### Calculated Poisson's ratio, mean nearest-neighbour distance and minimum optical phonon frequency of crystals that contain arsenic

Calculated values (r2SCAN, the unnamed code) of the Poisson's ratio, mean nearest-neighbour distance and minimum optical phonon frequency are tabulated for 12 crystals that contain arsenic.

```
crystal	Poisson's ratio	mean nearest-neighbour distance (Å)	min. optical phonon at Γ (cm⁻¹)
GaInAsN (I2_12_12_1)	0.294	2.184	85
ZnSiAs2 (I-42d)	0.239	2.388	81
Al4SbAsP2 (Pm)	0.256	2.422	64
HfTiAsC (P4/mmm)	0.227	2.402	-175
Mo2SbAs (P-6m2)	0.261	2.601	155
Al4SbAs2P (P3m1)	0.259	2.459	51
Al5GaAs3N3 (P3m1)	0.289	2.062	50
Mg2AsH (P4/mmm)	0.215	2.273	104
Al2GaSbAs2 (P3m1)	0.247	2.490	53
GaInAs2 (R3m)	0.262	2.502	52
ZnCdAs4 (F222)	0.269	2.500	49
Al5InAs6 (Pmm2)	0.258	2.469	55
```

No tendency linking the Poisson's ratio to the minimum optical phonon frequency can be made out from these values.

Negative entries in the table of phonon frequencies denote imaginary frequencies. Where they occur, the structure is not stable in this form.